## Point defects in crystals that contain titanium: distance to the site's neighbours, density of states near the Fermi level and change in volume per atom

This brief covers 13 point defects in crystals that contain titanium. For each, it gives distance to the site's neighbours, density of states near the Fermi level and change in volume per atom. The values come from r2SCAN+rVV10 calculations run in VASP.

| crystal | crystal structure | defect | mean distance to neighbours (Å) | DOS within 0.4 eV of the Fermi level (states/eV per atom) | change in volume (%) |
|---|---|---|---|---|---|
| TiMoTe4 | P-6m2 | 25% Sb, +1.5% biaxial strain in the (0001) plane | 2.73 | 0.705 | -2.50 |
| Ti3Pb | P6_3/mmc | 16.7% Mg, +1.2% biaxial strain in the (0001) plane | 2.94 | 1.121 | -0.29 |
| TiTaNb2C2 | P3m1 | 16.7% W | 2.11 | 0.451 | -0.27 |
| Hf2TiNbN4 | Pmn2_1 | 25% Na | 2.30 | 0.243 | -0.22 |
| TiMoSe2S2 | P3m1 | As-doped, cell of 24 atoms | 2.53 | 0.351 | -0.03 |
| TiMoTe2S2 | P-6m2 | W-doped, cell of 24 atoms | 2.71 | 0.593 | 0.05 |
| Ti2Ta3C5 | C2/m | 16.7% Nb | 2.22 | 0.287 | 0.08 |
| Ti4ZnPbN2 | P-6m2 | 25% O | 2.11 | 0.598 | 0.12 |
| ZrTiN2 | P4/mmm | 25% O | 2.24 | 0.509 | 0.35 |
| Ti3Au | Pm-3n | 25% Ag | 2.85 | 1.032 | 0.37 |
| Hf3Ti2N5 | Immm | 20% C | 2.18 | 0.330 | 1.42 |
| TiMo3Te6Se2 | P3m1 | 11.1% Sb | 3.02 | 0.383 | 2.77 |
| TiBrO | Pmmn | 12.5% Te | 2.63 | 0.522 | 3.30 |

For change in volume per atom, TiBrO with 12.5% Te leads with 3.30 %. TiMoTe4 with 25% Sb comes last with -2.50 %. There is no clear pattern between the density of states near the Fermi level and the change in volume per atom in this data.